Using the unnamed code and r2SCAN, we obtained the bulk modulus, formation energy and longitudinal speed of sound of 9 crystals that contain zirconium, listed in the table that follows.

| crystal | bulk modulus (GPa) | formation energy (eV/atom) | longitudinal speed of sound (km/s) |
|---|---|---|---|
| ZrW3C4 (R-3m) | 340.2 | -0.12 | 6.700 |
| Zr3Ta5N8 (Amm2) | 316.1 | -1.45 | 6.862 |
| ZrTiAl4O10 (Amm2) | 186.8 | -3.33 | 8.765 |
| ZrHf2SnO8 (Cm) | 186.4 | -3.25 | 6.027 |
| ZrHf2AlN (Cmc2_1) | 156.3 | -1.07 | 5.539 |
| ZrZn2 (cubic Laves) | 113.6 | -0.33 | 5.076 |
| Zr5Sn3 (P6_3/mcm) | 110.9 | -0.65 | 5.075 |
| ZrSn3S8 (R-3m) | 43.0 | -0.79 | 4.402 |
| Li5Zr2 (R-3m) | 24.5 | 0.39 | 4.038 |

ZrW3C4 has the highest bulk modulus in the table, at 340.2 GPa, and Li5Zr2 has the lowest bulk modulus, at 24.5 GPa. On the whole, the longitudinal speed of sound rises with the bulk modulus. One departure concerns ZrW3C4 and ZrTiAl4O10. With 340.2 GPa, ZrW3C4 has a higher bulk modulus than ZrTiAl4O10 with 186.8 GPa, but its longitudinal speed of sound is lower: 6.700 km/s compared with 8.765 km/s. For ZrTiAl4O10 and ZrHf2SnO8 the bulk modulus is nearly the same, 186.8 GPa and 186.4 GPa, whereas the longitudinal speed of sound differs clearly: 8.765 km/s for ZrTiAl4O10 and 6.027 km/s for ZrHf2SnO8.